### Volume per atom, elastic constant C12, shear modulus and minimum direct gap across a set of crystals of two elements

For this exercise we calculated the volume per atom, elastic constant C12, shear modulus and minimum direct gap of 18 crystals of two elements with optB88-vdW, using CP2K, and collected the results in the table.

| crystal | volume per atom (Å³) | C12 (GPa) | shear modulus (GPa) | minimum direct gap (eV) |
|---|---|---|---|---|
| AuI (P4_2/ncm) | 33.14 | 11 | 8 | 1.3 |
| PbSe (rock salt) | 31.00 | 12 | 27 | 0.5 |
| InSe (P6_3/mmc) | 31.01 | 20 | 13 | 0.2 |
| AuBr (P4_2/ncm) | 28.10 | 21 | 8 | 1.3 |
| ZrSe2 (CdI2 type) | 26.14 | 24 | 22 | 1.1 |
| InS (R3m) | 27.13 | 24 | 16 | 0.5 |
| SnSe2 (CdI2 type) | 27.35 | 26 | 17 | 0.4 |
| HfS2 (P6_3mc) | 22.55 | 29 | 24 | 1.9 |
| SnS2 (CdI2 type) | 23.50 | 32 | 22 | 1.1 |
| SiSe2 (CdI2 type) | 22.41 | 35 | 24 | 1.1 |
| SiS2 (CdI2 type) | 18.41 | 44 | 33 | 2.1 |
| RuSe2 (Pa-3) | 18.49 | 53 | 90 | 0.5 |
| PtP2 (Pa-3) | 16.14 | 59 | 119 | 1.5 |
| SiC (R-3m) | 11.09 | 69 | 168 | 2.2 |
| SiO2 (CdI2 type) | 9.26 | 117 | 57 | 6.0 |
| GaN (zinc blende) | 11.91 | 130 | 100 | 1.4 |
| HfO2 (rutile) | 12.46 | 186 | 106 | 4.0 |
| WO3 (P4/nmm) | 13.97 | 194 | 96 | 0.6 |

Compare the volume per atom with the elastic constant C12: where the first is larger, the second is usually lower. A counterexample is found in WO3 and SiC: 13.97 Å³ against 11.09 Å³ in volume per atom, so WO3 has the larger volume per atom, but 194 GPa against 69 GPa in elastic constant C12, so its elastic constant C12 is higher. Averaged over the 3 crystals that contain oxygen, the elastic constant C12 is 166 GPa. For the remaining crystals the average is 39 GPa. Of the crystals in the table, WO3 has the highest elastic constant C12, 194 GPa, and AuI has the lowest, 11 GPa.